### Calculated formation energies of crystals of three elements

This table holds calculated formation energies for 15 crystals of three elements. The method was PBEsol, and the program was SIESTA. Mean atomic mass is a property of the formula, not an output of the calculations.

| crystal | structure | formation energy (eV/atom) | mean atomic mass (u) |
|---|---|---|---|
| Ta3V7Ge6 | P-62m | -0.3994 | 83 |
| TiW3O8 | P2/m | -2.2742 | 61 |
| Na2ClF | P4/mmm | -2.2471 | 25 |
| LaTaO4 | C2/c | -3.3963 | 64 |
| ZnRu2Ge | P4/mmm | -0.1165 | 85 |
| NbWO4 | P-42_1m | -2.4391 | 57 |
| Ba3Tl2O6 | I4/mmm | -1.8999 | 83 |
| Pt2TeS | P2_1/m | -0.2547 | 137 |
| LaZnPt2 | P6_3/mmc | -0.8885 | 149 |
| Sn2SeS3 | R-3m | -0.4370 | 69 |
| Zr4GeAs7 | Pm | -0.9073 | 80 |
| SrZr3O6 | P4/mmm | -2.9680 | 46 |
| In2Au2Bi | P3m1 | -0.0446 | 167 |
| Pt6WMo2 | C2/m | -0.3978 | 172 |
| Al5GaN6 | P3m1 | -1.5105 | 24 |

Of all entries, In2Au2Bi shows the highest formation energy, -0.0446 eV/atom. At the other end is LaTaO4, with -3.3963 eV/atom. A higher mean atomic mass usually goes with a higher formation energy in this table. LaTaO4 goes against this. Its mean atomic mass is higher than that of Al5GaN6 (64 u against 24 u). Yet its formation energy is lower (-3.3963 eV/atom against -1.5105 eV/atom).